The table lists the mean nearest-neighbour distance and band gap of 11 sheets that contain silicon, calculated with PBEsol in GPAW.

```json
[
  {"crystal": "Zn3Si2GeS9", "mean nearest-neighbour distance (Å)": 2.302, "band gap (eV)": 0.000},
  {"crystal": "Nb4SiS4", "mean nearest-neighbour distance (Å)": 2.487, "band gap (eV)": 0.000},
  {"crystal": "SiSnSe4", "mean nearest-neighbour distance (Å)": 2.518, "band gap (eV)": 0.000},
  {"crystal": "ZnSiTe3", "mean nearest-neighbour distance (Å)": 2.688, "band gap (eV)": 0.000},
  {"crystal": "SiSnSe3S", "mean nearest-neighbour distance (Å)": 2.467, "band gap (eV)": 0.000},
  {"crystal": "ZnSiS3", "mean nearest-neighbour distance (Å)": 2.300, "band gap (eV)": 0.000},
  {"crystal": "ZnSiSe3", "mean nearest-neighbour distance (Å)": 2.452, "band gap (eV)": 0.000},
  {"crystal": "SiPbAs2", "mean nearest-neighbour distance (Å)": 2.452, "band gap (eV)": 0.207},
  {"crystal": "Si3As2P", "mean nearest-neighbour distance (Å)": 2.324, "band gap (eV)": 1.385},
  {"crystal": "Si3AsP2", "mean nearest-neighbour distance (Å)": 2.290, "band gap (eV)": 1.482},
  {"crystal": "Si2GeP3", "mean nearest-neighbour distance (Å)": 2.280, "band gap (eV)": 1.693}
]
```

The mean nearest-neighbour distance ranges from 2.280 Å for Si2GeP3 to 2.688 Å for ZnSiTe3. In most pairs of crystals, the one whose mean nearest-neighbour distance is larger has the smaller band gap. One departure from the trend concerns SiPbAs2 and ZnSiS3. The mean nearest-neighbour distance is 2.452 Å for SiPbAs2 and 2.300 Å for ZnSiS3, while the band gap is 0.207 eV and 0.000 eV respectively, so the band gap of SiPbAs2 is larger. Zn3Si2GeS9 and Si3AsP2 have nearly the same mean nearest-neighbour distance (2.302 Å and 2.290 Å) but clearly different values of the band gap, at 0.000 eV and 1.482 eV.